## Films that contain selenium: mean nearest-neighbour distance and surface energy

For 10 films that contain selenium, we worked out the mean nearest-neighbour distance and surface energy. The method was PET-OMat-S, and the program was UPET 0.3.1. The table shows the values.

| crystal | crystal structure | film | mean nearest-neighbour distance (Å) | surface energy (J/m²) |
|---|---|---|---|---|
| TaSeN(010) | P2_1/c | 11.5 Å | 2.1870 | 0.502 |
| SiSe2(110) | I-42d | 12.1 Å | 2.2575 | 0.444 |
| ScCuSe2(110) | I-42d | 6.0 Å | 2.4086 | 0.318 |
| Zn2TeSe(11-20) | P3m1 | 4.2 Å | 2.4572 | 0.158 |
| GaInSe3(11-20) | R3c | 3.4 Å | 2.4595 | 0.287 |
| ZrSeS(110) | Imma | 5.3 Å | 2.4814 | 0.382 |
| CdHgSeS(11-20) | R3m | 6.5 Å | 2.5564 | 0.242 |
| BiSbTe2Se(010) | Cm | 4.2 Å | 2.7411 | 0.157 |
| In2Sb2Te5Se(010) | Cm | 8.5 Å | 2.7712 | 0.086 |
| SnSe(001) | rock salt | 15.1 Å | 2.8862 | 0.138 |

The surface energy is highest for TaSeN(010), at 0.502 J/m². It is lowest for In2Sb2Te5Se(010), at 0.086 J/m². The mean nearest-neighbour distance and the surface energy tend to move in opposite directions. A crystal with a larger mean nearest-neighbour distance usually has a lower surface energy. The trend does not hold for ZrSeS(110) and Zn2TeSe(11-20). ZrSeS(110) has a mean nearest-neighbour distance of 2.4814 Å and Zn2TeSe(11-20) one of 2.4572 Å. Still, the surface energy of ZrSeS(110) is higher: 0.382 J/m² against 0.158 J/m². The mean nearest-neighbour distance of Zn2TeSe(11-20) (2.4572 Å) is close to that of ZrSeS(110) (2.4814 Å). The surface energy is not close, though. It is 0.158 J/m² for Zn2TeSe(11-20) and 0.382 J/m² for ZrSeS(110). The 3 crystals that contain tellurium have a mean surface energy of 0.134 J/m². For the rest, the mean is 0.330 J/m².